Results for point defects in crystals that contain oxygen: maximum atomic spin moment and maximum gap near the Fermi level

vdW-DF-C09 calculations in SIESTA give the maximum atomic spin moment and maximum gap near the Fermi level shown below for 19 point defects in crystals that contain oxygen. These calculations use structures relaxed with PBE.

```
crystal    crystal structure                                      defect  max. spin moment of an atom (μB)  max. gap near the Fermi level (eV)
MnSnO3                   R-3         Sn-on-Mn antisite, cell of 40 atoms                              4.51                               0.801
TiTa2NiO8               Imm2                  Hf-doped, cell of 36 atoms                              1.53                               0.203
Ni2SiO4               spinel                  Al-doped, cell of 28 atoms                              1.52                               0.515
LiVNiO4                 Cmcm                  Hg-doped, cell of 28 atoms                              1.44                               0.609
Zr2HfSiO8               Cmmm                   V-doped, cell of 48 atoms                              1.00                               0.673
MgH2SeO5                C2/c         Mg-on-Se antisite, cell of 36 atoms                              0.92                               2.131
Ge2N2O                Cmc2_1                Ge vacancy, cell of 29 atoms                              0.90                               1.539
GeSn3O8                 Cmmm  Sn vacancy (site 1 of 2), cell of 23 atoms                              0.71                               0.536
Zr3HfO8                   P1  Zr vacancy (site 3 of 3), cell of 35 atoms                              0.70                               3.211
KLaTi2O6                Amm2  Ti vacancy (site 1 of 2), cell of 29 atoms                              0.69                               1.837
Li2ZrWO6                  R3                                     16.7% N                              0.69                               1.822
Zr3TiO8                I-42m                  Nb-doped, cell of 48 atoms                              0.60                               3.006
Cs3As5O9                P31m  As vacancy (site 2 of 2), cell of 33 atoms                              0.56                               2.483
MgZnGa4O8              F-43m                Ga vacancy, cell of 27 atoms                              0.47                               2.039
MgSiO3                  C2/m                  Li-doped, cell of 30 atoms                              0.18                               4.429
Si2GeO6                   C2                  Ga-doped, cell of 36 atoms                              0.17                               4.058
ScBO3                   R-3c                  Zn-doped, cell of 40 atoms                              0.17                               4.013
GaInO3              P6_3/mmc                  Cd-doped, cell of 30 atoms                              0.15                               1.014
Li2TaNbO6                 R3  Li vacancy (site 2 of 2), cell of 39 atoms                              0.13                               3.137
```

Values of maximum atomic spin moment run from 0.13 μB (the Li vacancy in Li2TaNbO6) up to 4.51 μB (the Sn-on-Mn antisite in MnSnO3). Where the maximum gap near the Fermi level is larger, the maximum atomic spin moment is usually smaller. This does not hold for the Zr vacancy in Zr3HfO8 and Cd-doped GaInO3. Although the Zr vacancy in Zr3HfO8 has the larger maximum gap near the Fermi level (3.211 eV against 1.014 eV), its maximum atomic spin moment of 0.70 μB is larger than the 0.15 μB of Cd-doped GaInO3.